# Crystals of four elements and their calculated band gap and effective hole mass

For 7 crystals of four elements, the band gap and effective hole mass given in the table were obtained from r2SCAN calculations performed with GPAW 26.7.0. The crystal structures used in these calculations had previously been relaxed at the PBE level. Unlike the other columns, the mean atomic mass was obtained from the formula rather than from the calculations.

```
crystal,structure,band gap (eV),mean atomic mass (u),hole mass (mₑ)
AlInCdTe4,I-4,1.67,109.23,0.3
CsRbSn2Br6,P4/mmm,0.76,93.52,0.1
CsRbLi4I6,C2/m,4.28,83.96,0.8
Al2Ga2Sb3As,Cm,0.63,79.20,0.1
LaLuAl2O6,I-42m,4.36,46.38,1.1
ScAlGa2N4,P3m1,2.89,33.43,0.6
Li2ZnGe2O6,P2,3.30,29.14,3.8
```

The largest band gap in the table is found for LaLuAl2O6, at 4.36 eV, and the smallest for Al2Ga2Sb3As, at 0.63 eV. A larger band gap is mostly found in crystals whose effective hole mass is also larger. This trend does not hold for every pair, however. Of Li2ZnGe2O6 and CsRbLi4I6, Li2ZnGe2O6 has the larger effective hole mass (3.8 mₑ against 0.8 mₑ), yet its band gap (3.30 eV) is smaller than that of CsRbLi4I6 (4.28 eV).